# Sheets that contain tellurium: electron affinity and interlayer binding energy

For 6 sheets that contain tellurium, the electron affinity and interlayer binding energy below were computed with rev-vdW-DF2 using Quantum ESPRESSO 7.5.

```
crystal                            form  electron affinity (eV)  binding energy of the two layers (J/m²)
PbBi2Te4           parallel, Te over Te                    4.56                                   0.1707
SnSb2Te4        turned 180°, Te over Te                    4.44                                   0.1823
GeBi2Te4           parallel, Te over Te                    4.37                                   0.1871
MoTe2     turned 180°, Te over a hollow                    4.04                                   0.2885
PbSb2Te4           parallel, Te over Sb                    4.49                                   0.2981
WTe2             turned 180°, Te over W                    3.84                                   0.3617
```

The largest electron affinity belongs to PbBi2Te4 (4.56 eV), the smallest to WTe2 (3.84 eV). In most pairs of crystals, the one with the higher interlayer binding energy has the smaller electron affinity. Compare PbSb2Te4 and GeBi2Te4: the interlayer binding energy is 0.2981 J/m² against 0.1871 J/m², so higher for PbSb2Te4, but the electron affinity of PbSb2Te4, 4.49 eV, is larger than the 4.37 eV of GeBi2Te4.